Values of electron affinity, minimum direct gap and mean nearest-neighbour distance for films with (11-20) faces

We calculated electron affinity, minimum direct gap and mean nearest-neighbour distance for 10 films with (11-20) faces. The method was AM05 and the program was SIESTA. The results are collected in the table below.

| crystal | crystal structure | film | electron affinity (eV) | minimum direct gap (eV) | mean nearest-neighbour distance (Å) |
|---|---|---|---|---|---|
| HgCdTe2(11-20) | – | 7 Å, Te at the surface | 3.79 | 1.302 | 2.8125 |
| GaIn2Sb3(11-20) | P3m1 | 6.8 Å | 4.21 | 0.634 | 2.7584 |
| ZnTe(11-20) | wurtzite | 8.6 Å | 2.94 | 2.344 | 2.6134 |
| MgZnSe2(11-20) | P3m1 | 8.2 Å | 3.55 | 2.557 | 2.4716 |
| Cd2Si2SbP3(11-20) | – | 8 Å, Sb at the surface | 4.21 | 0.595 | 2.3371 |
| AlP(11-20) | wurtzite | 3.9 Å | 3.64 | 2.349 | 2.3169 |
| CdSiP2(11-20) | – | 8 Å, P at the surface | 4.54 | 0.708 | 2.2854 |
| LaLuO3(11-20) | P3m1 | 7.5 Å | 0.68 | 3.477 | 2.1820 |
| LiTaO3(11-20) | R-3 | 5.3 Å | 2.93 | 4.069 | 1.9032 |
| AlN(11-20) | wurtzite | 7.8 Å | 2.84 | 2.887 | 1.8489 |

The electron affinity and the minimum direct gap tend to move in opposite directions. A crystal with a larger electron affinity usually has a smaller minimum direct gap. CdSiP2(11-20) and Cd2Si2SbP3(11-20) go against this tendency. CdSiP2(11-20) has the larger electron affinity of the two (4.54 eV and 4.21 eV), but its minimum direct gap of 0.708 eV is larger than that of Cd2Si2SbP3(11-20), which is 0.595 eV. The largest minimum direct gap in this set belongs to LiTaO3(11-20), and the smallest minimum direct gap belongs to Cd2Si2SbP3(11-20). Their values are 4.069 eV and 0.595 eV.